# Crystals that contain tellurium: density, mean nearest-neighbour distance and band gap

With HSE12s in the unnamed code, the density, mean nearest-neighbour distance and band gap were calculated for 8 crystals that contain tellurium. The table collects the results. No calculation is needed for the mean atomic mass, which follows from the formula alone.

| crystal | structure | density (g/cm³) | mean nearest-neighbour distance (Å) | band gap (eV) | mean atomic mass (u) |
|---|---|---|---|---|---|
| Ga2Cu2TeS3 | C2 | 4.84 | 2.35 | 2.1 | 61 |
| GaCuTeS | Cc | 5.28 | 2.39 | 1.9 | 73 |
| Ga2Cu2Te3S | C2 | 5.58 | 2.44 | 1.7 | 85 |
| Cu4SiGeTe6 | Cm | 5.77 | 2.56 | 0.0 | 93 |
| GaCuTe2 | I-42d | 5.81 | 2.62 | 1.5 | 97 |
| CdAu2SiTe4 | I-42m | 7.03 | 2.63 | 0.4 | 131 |
| CdAu2SnTe4 | I-42m | 7.10 | 2.76 | 0.0 | 142 |
| CdAu2GeTe4 | I-42m | 7.16 | 2.68 | 0.0 | 136 |

The order by mean nearest-neighbour distance and the order by mean atomic mass are identical for every entry in the table. At the top end of the mean nearest-neighbour distance range stands CdAu2SnTe4 with 2.76 Å. The bottom end is Ga2Cu2TeS3 with 2.35 Å. These results say nothing about whether each crystal can be made. A number of them exist only on paper.